### Gap between filled and empty levels and defect formation energy across point defects in crystals that contain zinc

VASP calculations with PBE gave the gap between filled and empty levels and defect formation energy of the 13 point defects in crystals that contain zinc set out in the table.

```
crystal     crystal structure                                               defect  gap between filled and empty levels (eV)  defect formation energy (eV)
ZnAlInO4                  R3m                  In-on-Al antisite, cell of 49 atoms                                     1.617                          3.83
Zn5Cd2O7                  R3m            O vacancy (site 6 of 7), cell of 41 atoms                                     0.479                          3.19
ZnSiO3                   Imm2                  Si-on-Zn antisite, cell of 30 atoms                                     1.493                          0.95
Zn3Se2S                  P3m1                    Cu interstitial, cell of 25 atoms                                     0.000                          2.47
ZnCd2S3                Cmc2_1                  Cd-on-Zn antisite, cell of 24 atoms                                     1.282                          0.35
ZnCdO2                    R3m  O vacancy (next to 1 Cd and 3 Zn), cell of 27 atoms                                     0.756                          3.06
CaZnPI                    R3m                         Zn vacancy, cell of 27 atoms                                     0.000                          2.65
ZnCdTeSe                  R3m                  Te-on-Se antisite, cell of 28 atoms                                     0.705                          0.49
MgZn5O6                    Cm                    Zn interstitial, cell of 25 atoms                                     0.368                          3.63
ZnIn6GeN8                P3m1            N vacancy (site 3 of 4), cell of 31 atoms                                     0.000                          0.69
HgZnTe2                  P3m1           Te vacancy (site 3 of 6), cell of 35 atoms                                     0.177                          1.63
MgZn3Hg2S6                 Cm                    Zn interstitial, cell of 25 atoms                                     0.807                          1.14
Zn3P2                P4_2/nmc            P vacancy (site 3 of 3), cell of 39 atoms                                     0.000                          2.22
```

The defect formation energy is highest for the In-on-Al antisite in ZnAlInO4 (3.83 eV) and lowest for the Cd-on-Zn antisite in ZnCd2S3 (0.35 eV). In this table there is no clear relation between defect formation energy and gap between filled and empty levels.